### Formation energy, density and volume per atom of crystals that contain niobium

For 13 crystals that contain niobium I computed the formation energy, density and volume per atom with PET-MAD-S 1.6. The calculations were carried out in UPET, and the table summarizes the results. The mean atomic mass is given for reference and comes from the chemical formula, not from any calculation.

```
crystal	structure	formation energy (eV/atom)	density (g/cm³)	mean atomic mass (u)	volume per atom (Å³)
ZrTi2NbN4	Cmmm	-1.7353	6.6	42.0	10.59
ZrTaNb4N6	Cm	-1.4217	9.0	60.7	11.15
TiTa2NbN4	R3m	-1.2990	11.1	69.8	10.49
Ta2Nb2AsP3	C2	-0.9665	9.1	89.4	16.25
Nb2SeS	P-6m2	-0.8904	7.4	74.2	16.59
TaNb3As4P4	Cm	-0.6613	7.1	73.6	17.17
TiNbMoSi6	P2	-0.4925	5.4	45.0	13.82
TiNbSi3Ge	C2	-0.4844	5.6	49.6	14.62
TaNbPd2	Pccm	-0.3569	12.3	121.7	16.48
Nb6AlGa	Pm-3	-0.2385	7.8	81.8	17.44
TaNbAl6	P-6m2	-0.2356	5.8	54.5	15.71
Nb3Mo	Fm-3m	-0.0331	8.9	93.7	17.47
Zr5Nb	Pmmm	0.1166	6.7	91.5	22.58
```

Of the crystals in the table, Zr5Nb has the largest volume per atom, 22.58 Å³, and TiTa2NbN4 has the smallest, 10.49 Å³. The formation energy and the volume per atom broadly go together in this table. A higher formation energy usually comes with a larger volume per atom. This does not hold for TaNbAl6 and TaNb3As4P4. Although TaNbAl6 has the higher formation energy (−0.2356 eV/atom against −0.6613 eV/atom), its volume per atom (15.71 Å³) is smaller than that of TaNb3As4P4 (17.17 Å³). Splitting the table, the 3 crystals that contain nitrogen average 10.74 Å³ in volume per atom, while the others average 16.81 Å³.